Crystals of space group P-6m2: calculated elastic constant C13, minimum optical phonon frequency and elastic constant C12

Listed below are 8 crystals of space group P-6m2 together with their elastic constant C13, minimum optical phonon frequency and elastic constant C12, as calculated with r2SCAN+rVV10 using the unnamed plane-wave code.

```
crystal     C13 (GPa)  min. optical phonon at Γ (cm⁻¹)  C12 (GPa)
WMoO4            13.4                               28        192
ScAlIn2O6       122.9                               86        172
WMoS4            10.1                               28         60
CrMoS4           10.6                               33         59
W3MoS8           10.1                               18         60
RbPb2AsBr2       23.1                               40         25
WMoSe2S2         10.5                               25         52
ZrMoS4            8.7                               25         70
```

Of all entries, ScAlIn2O6 shows the highest minimum optical phonon frequency and W3MoS8 the lowest, with values of 86 cm⁻¹ and 18 cm⁻¹. In general, a higher minimum optical phonon frequency goes with a higher elastic constant C13, although the trend is not strict. One counterexample is WMoS4, whose minimum optical phonon frequency of 28 cm⁻¹ is higher than that of WMoSe2S2 (25 cm⁻¹). Its elastic constant C13 of 10.1 GPa is nevertheless lower than the 10.5 GPa found for WMoSe2S2. The mean minimum optical phonon frequency is 26 cm⁻¹ among the 5 crystals that contain sulfur and 51 cm⁻¹ among the others.

Calculations of this kind do not show whether all of these crystals can be made, and some of them exist only on paper.